**Degree of spin polarisation near the Fermi level and net spin moment per atom for a set of crystals of two elements**

Calculations with BLYP, carried out in VASP 6.6.1, provide the degree of spin polarisation near the Fermi level and net spin moment per atom of the 9 crystals of two elements listed in the table below. The crystal structures used in these calculations had previously been relaxed with PBEsol. Unlike the other columns, the mean atomic mass is not calculated but is determined by the formula alone.

| crystal | structure | degree of spin polarisation (%) | net moment per atom (μB) | mean atomic mass (u) |
|---|---|---|---|---|
| Mn3Sn | P6_3/mmc | 19.6 | 1.2 | 71 |
| FeNi | P4/mmm | 30.0 | 1.6 | 57 |
| Co3Rh | Cu3Au type | 39.3 | 1.3 | 70 |
| Fe2Ge | P6_3/mmc | 40.9 | 1.2 | 61 |
| Ti3Fe5 | Im-3m | 43.4 | 0.5 | 53 |
| FeGe | P6_3/mmc | 60.1 | 0.9 | 64 |
| FeGe | P2_13 | 66.1 | 0.5 | 64 |
| FeGe | zinc blende | 72.0 | 0.8 | 64 |
| FeB | Pnma | 75.6 | 0.6 | 33 |

Crystals with a higher degree of spin polarisation near the Fermi level tend to have a smaller net spin moment per atom, although the relation is not strict. FeGe (zinc blende) departs from this tendency: its degree of spin polarisation near the Fermi level is higher than that of Ti3Fe5 (72.0 % against 43.4 %), yet its net spin moment per atom is larger (0.8 μB against 0.5 μB). The mean degree of spin polarisation near the Fermi level is 59.8 % for the 4 crystals that contain germanium and 41.6 % for those that do not.